**Table of band gap and effective electron mass, crystals that contain zinc**

Below are 7 crystals that contain zinc. For each, band gap and effective electron mass were calculated with rSCAN, using VASP. The crystal structures were relaxed beforehand with PBE, a different method.

| crystal | band gap (eV) | electron mass (mₑ) |
|---|---|---|
| ZnSiN2 (Pna2_1) | 3.71 | 0.3 |
| Mg3ZnO4 (Imm2) | 2.97 | 0.3 |
| ZnCdSiGeO6 (R3) | 2.79 | 0.3 |
| ZnGeN2 (Pna2_1) | 2.05 | 0.2 |
| Mg2Zn3CdO6 (P3m1) | 1.72 | 0.3 |
| ZnCdSeS (Cm) | 1.45 | 0.1 |
| ZnPbTe2 (P-4m2) | 0.56 | 0.2 |

Sorted by band gap, the crystals show a mostly rising effective electron mass. A crystal with a larger band gap usually has a larger effective electron mass. ZnGeN2 and Mg2Zn3CdO6 break the trend. The band gap is larger for ZnGeN2 (2.05 eV) than for Mg2Zn3CdO6 (1.72 eV). The effective electron mass is smaller for ZnGeN2 (0.2 mₑ) than for Mg2Zn3CdO6 (0.3 mₑ). ZnSiN2 has the largest band gap in the table, 3.71 eV. The smallest band gap belongs to ZnPbTe2, with 0.56 eV.